**Lithium interstitials compared by maximum shift of a host atom and defect formation energy**

For 10 lithium interstitials we give the maximum shift of a host atom and defect formation energy. All values were computed with SevenNet-l3i5+D3(BJ) using SevenNet.

```
crystal  crystal structure                                                                      defect  max. shift of a host atom (Å)  defect formation energy (eV)
Si3N4               P6_3/m                                           Li interstitial, cell of 43 atoms                           0.07                          -1.2
In6Se5S                 Cm                                           Li interstitial, cell of 37 atoms                           0.19                          -1.6
Se                  P3_221                                           Li interstitial, cell of 28 atoms                           0.25                          -1.4
Na2HgO2             I4/mmm                                           Li interstitial, cell of 26 atoms                           0.33                          -1.3
Y2O3                  Ia-3                                           Li interstitial, cell of 41 atoms                           0.19                           0.3
AlCl3                 C2/m  Li interstitial, +2.4% biaxial strain in the (001) plane, cell of 33 atoms                           0.06                          -2.1
SiC                  I-4m2    Li interstitial, +1% biaxial strain in the (001) plane, cell of 33 atoms                           0.10                           1.0
SnS2             CdI2 type                                           Li interstitial, cell of 28 atoms                           0.19                          -2.1
B                     R-3m                                           Li interstitial, cell of 49 atoms                           0.04                          -1.5
ZrO2                P2_1/c                                           Li interstitial, cell of 25 atoms                           0.21                           0.2
```

The extremes of maximum shift of a host atom are the Li interstitial in Na2HgO2 with 0.33 Å and the Li interstitial in B with 0.04 Å. No clear link between the defect formation energy and the maximum shift of a host atom can be seen here. Splitting the table, the 3 crystals that contain oxygen average 0.24 Å in maximum shift of a host atom, while the others average 0.13 Å.